The following table gives calculated values of band gap, mean nearest-neighbour distance and work function for 6 films with (010) faces. The calculations were carried out in VASP at the PBEsol level.

<table>
<tr><th>crystal</th><th>crystal structure</th><th>film</th><th>band gap (eV)</th><th>mean nearest-neighbour distance (Å)</th><th>work function (eV)</th></tr>
<tr><td>WMo3(010)</td><td>Cmmm</td><td>8.9 Å</td><td>0.0</td><td>2.6503</td><td>4.72</td></tr>
<tr><td>HfTiSi2(010)</td><td>Pmn2_1</td><td>6.6 Å</td><td>0.0</td><td>2.4647</td><td>2.94</td></tr>
<tr><td>ZrHfPdPtSi2(010)</td><td>Pmc2_1</td><td>22.6 Å</td><td>0.0</td><td>2.5482</td><td>3.67</td></tr>
<tr><td>PtIrSi2(010)</td><td>Pmc2_1</td><td>6.0 Å</td><td>0.0</td><td>2.3184</td><td>3.87</td></tr>
<tr><td>TaNbSb2(010)</td><td>Imm2</td><td>5.6 Å</td><td>0.0</td><td>2.7923</td><td>4.24</td></tr>
<tr><td>WMo(010)</td><td>Imma</td><td>8.9 Å</td><td>0.0</td><td>2.6625</td><td>4.78</td></tr>
</table>

As a rule, though not without exceptions, the crystals with a larger work function are also those with a larger mean nearest-neighbour distance. Not all crystals follow the trend, as WMo3(010) and TaNbSb2(010) show. The work function is larger for WMo3(010) (4.72 eV versus 4.24 eV), but the mean nearest-neighbour distance of WMo3(010), 2.6503 Å, is smaller than that of TaNbSb2(010), 2.7923 Å. At the upper end of the mean nearest-neighbour distance values stands TaNbSb2(010) with 2.7923 Å, and at the lower end stands PtIrSi2(010) with 2.3184 Å.